Calculations with PBEsol, run in VASP 6.6.1, provide the formation energies of the 15 crystals of space group Im-3m listed below. Mean atomic masses are fixed by the chemical formula and therefore require no calculation.

```
crystal,mean atomic mass (u),formation energy (eV/atom)
Cs4SnPb3F12,75.0,-2.50
Ga7Pd3,80.7,-0.46
Cs4ZnCl6,73.6,-1.75
Mn12AlGa3,56.0,0.01
NiHg4,172.2,-0.03
MgCd3Ag4,99.1,-0.12
Cs4SnPb3Br12,111.5,-1.39
AlGa3Ir4,125.6,-0.53
Al4Ni3Pt,59.9,-0.73
LiLa3Ag4,106.9,-0.15
Cs4SnPb3Cl12,84.9,-1.53
TaNb3Fe12,70.6,-0.04
Sc4CuRu3,68.3,-0.48
Al7Pd3,50.8,-0.57
Ta3NbAl12,60.0,-0.18
```

Within this set, the mean atomic mass does not follow the formation energy in any recognizable way.